## Calculated work function and surface energy of films that contain aluminium

Using VASP at the PBEsol level, I obtained the work function and surface energy for 8 films that contain aluminium, as tabulated below.

| crystal | crystal structure | film | work function (eV) | surface energy (J/m²) |
|---|---|---|---|---|
| PrAl2Au2(100) | P4/nmm | 4.4 Å | 3.8 | 1.26 |
| LiAl(110) | Fd-3m | 6.7 Å | 4.1 | 0.82 |
| Al7Cu(110) | Pmmm | 4.6 Å | 4.3 | 0.95 |
| AlSb(010) | Cm | 8.0 Å | 4.4 | 0.28 |
| Al3NiCu(11-20) | P3m1 | 4.1 Å | 4.7 | 1.58 |
| AlFe3(110) | Fm-3m | 6.0 Å | 4.8 | 2.50 |
| AlNi(110) | CsCl type | 12.2 Å | 4.8 | 1.80 |
| Al6NiPt2Ru3(010) | Cmmm | 12.8 Å | 4.9 | 1.96 |

Of all entries, AlFe3(110) has the highest surface energy (2.50 J/m²) and AlSb(010) the lowest (0.28 J/m²). Crystals with a higher surface energy tend to have a larger work function as well. Compare PrAl2Au2(100) and AlSb(010). The surface energy of PrAl2Au2(100) is higher (1.26 J/m² against 0.28 J/m²), but its work function is smaller (3.8 eV against 4.4 eV), contrary to the tendency. Among the crystals, 3 contain nickel. Their mean surface energy is 1.78 J/m², compared with 1.16 J/m² for the others.